**Calculated minimum direct gap and layer spacing of sheets that contain gallium**

Calculated minimum direct gap and layer spacing are given for 8 sheets that contain gallium. The calculations used r2SCAN+D3(BJ) and were run in GPAW.

\begin{tabular}{lrrr}
\hline
crystal & form & minimum direct gap (eV) & layer spacing (Å) \\
\hline
GaTlTeSe & 2 layers & 0.77 & 8.443 \\
GaInTe2 & turned 180°, Te over In & 1.35 & 8.762 \\
Ga2TeSe & parallel, Se over a hollow & 1.41 & 8.285 \\
Ga4TeSeS2 & 2 layers & 1.48 & 8.061 \\
GaInTeSe & turned 180°, Te over Se & 1.64 & 9.208 \\
Ga4Se3S & 4 layers & 1.75 & 7.987 \\
Al2GaTe3 & 2 layers & 1.96 & 7.698 \\
GaS & turned 180°, S over Ga & 2.78 & 7.807 \\
\hline
\end{tabular}

At the upper end of the layer spacing range is GaInTeSe with 9.208 Å. At the lower end is Al2GaTe3 with 7.698 Å. A larger minimum direct gap mostly goes with a smaller layer spacing in this set.

A counterexample is GaInTeSe against GaTlTeSe: its minimum direct gap is larger (1.64 eV against 0.77 eV), but its layer spacing of 9.208 Å is larger than the 8.443 Å of GaTlTeSe. For the 3 crystals in the table that contain sulfur, the layer spacing averages 7.952 Å. The remaining crystals average 8.479 Å.